### Table of densities of states near the Fermi level for crystals that contain titanium

The table lists the densities of states near the Fermi level of 8 crystals that contain titanium, calculated with PBEsol in Quantum ESPRESSO 7.5. The geometries come from an earlier relaxation with PBE. The mean atomic mass is not a calculated result but follows directly from the formula.

```
crystal	structure	DOS within 0.2 eV of the Fermi level (states/eV per atom)	mean atomic mass (u)
Ti2NiCu3W2	I4mm	1.023	89.1
Ti4HCl	P2/m	0.952	38.0
TiCoSi	P-62m	0.748	45.0
Ti2Ni2P3F3	R3	0.670	36.3
Zr3Ti3In2C2	P-4m2	0.663	67.1
TiWO4	Cmmm	0.621	49.3
TiNiSi2	Pmn2_1	0.372	40.7
TiMoCN	P3m1	0.369	42.5
```

No clear trend links the density of states near the Fermi level to the mean atomic mass among these crystals. In terms of density of states near the Fermi level, Ti2NiCu3W2 comes top with 1.023 states/eV per atom and TiMoCN bottom with 0.369 states/eV per atom.